The table lists lattice parameter a and effective electron mass for 10 crystals with the cubic perovskite structure that contain oxygen, calculated with PBEsol in the unnamed code.

```
crystal  a (Å)  electron mass (mₑ)
HfGeO3   4.065               0.273
ScAlO3   3.608               0.592
AlSbO3   3.720               0.152
BaTiO3   3.970               0.569
AlBiO3   3.754               0.188
HfPbO3   4.119               0.263
KTaO3    3.985               0.387
CaTiO3   3.841               0.527
PbZrO3   4.141               0.265
CaSnO3   4.019               0.219
```

Within this set, lattice parameter a does not follow effective electron mass in any clear way. PbZrO3 has the largest lattice parameter a, at 4.141 Å. ScAlO3 has the smallest, at 3.608 Å.